Density and mean nearest-neighbour distance of crystals that contain boron

For 9 crystals that contain boron we calculated the density and mean nearest-neighbour distance with PET-MAD-S 1.6, using UPET 0.3.1, and the results are collected in the table below. The column of mean atomic masses is derived from the formulas, not from the calculations. These calculations do not establish that all the crystals can be made, and some of them exist only on paper.

| crystal | structure | mean atomic mass (u) | density (g/cm³) | mean nearest-neighbour distance (Å) |
|---|---|---|---|---|
| AlInBN3 | P3m1 | 32.44 | 5.09 | 1.7642 |
| ScIn2BN4 | Pm | 42.68 | 5.56 | 1.8537 |
| GaB5P6 | P31m | 25.80 | 3.33 | 2.0001 |
| B4SbAsP2 | Cm | 37.73 | 4.59 | 2.0058 |
| AlB3P4 | P-43m | 22.91 | 2.77 | 2.0541 |
| GaBP2 | P3m1 | 35.62 | 3.76 | 2.0792 |
| B4SbAs3 | Cm | 48.72 | 5.48 | 2.0879 |
| GaB2As3 | P3m1 | 52.68 | 5.32 | 2.1267 |
| ZrRuB | P-62m | 67.70 | 8.45 | 2.4232 |

Across the table, the density ranges from 2.77 g/cm³ for AlB3P4 to 8.45 g/cm³ for ZrRuB. There is a general tendency for the mean atomic mass to be higher where the density is higher. ScIn2BN4 and GaB2As3 run against this tendency. Although the density of ScIn2BN4 is higher, 5.56 g/cm³ as against 5.32 g/cm³, its mean atomic mass (42.68 u) is lower than that of GaB2As3 (52.68 u). Density is the mean atomic mass divided by the volume per atom, and this explains why GaB2As3 is less dense than ScIn2BN4 despite its heavier atoms: each atom takes up more room, 16.441 Å³ compared with 12.735 Å³. For the 4 crystals that contain phosphorus, the mean density comes to 3.61 g/cm³, and for the rest it comes to 5.98 g/cm³.